This table holds calculated band gaps for 11 crystals that contain aluminium. I ran the calculations in ABINIT 10.8.3 at the revPBE level. The crystal structures come from an earlier relaxation with PBE. No calculation was needed for the mean atomic mass, since the formula fixes it.

| crystal | structure | band gap (eV) | mean atomic mass (u) |
|---|---|---|---|
| AlBSbP | Pmm2 | 0.0 | 47.6 |
| InAlN2 | P3m1 | 0.7 | 42.5 |
| GaAlAs2 | R3m | 0.7 | 61.6 |
| Al3InSb4 | P-43m | 0.8 | 85.4 |
| Al3InAs4 | P-43m | 1.2 | 61.9 |
| Al2AsP | R3m | 1.4 | 40.0 |
| Al2GaAsP2 | P3m1 | 1.6 | 43.4 |
| GaAlP2 | R3m | 1.7 | 39.7 |
| TaAlO4 | I4_1md | 2.7 | 45.3 |
| AlN | P6_3/mmc | 3.3 | 20.5 |
| GaAl3N4 | Pm | 3.5 | 25.8 |

The band gap of GaAl3N4, 3.5 eV, is the largest in the table, and that of AlBSbP, 0.0 eV, is the smallest. As a rule, the band gap falls as the mean atomic mass rises in this table, though not in every case. The tendency does not hold for Al3InSb4 and AlBSbP. The mean atomic mass of Al3InSb4 is higher (85.4 u against 47.6 u), but its band gap (0.8 eV) is larger than that of AlBSbP (0.0 eV). I find another exception in TaAlO4 versus Al2AsP. The mean atomic mass is higher for TaAlO4, 45.3 u against 40.0 u, but the band gap of TaAlO4 (2.7 eV) is larger than that of Al2AsP (1.4 eV). Separating out the 3 crystals that contain nitrogen gives a mean band gap of 2.5 eV for them and 1.3 eV for the rest.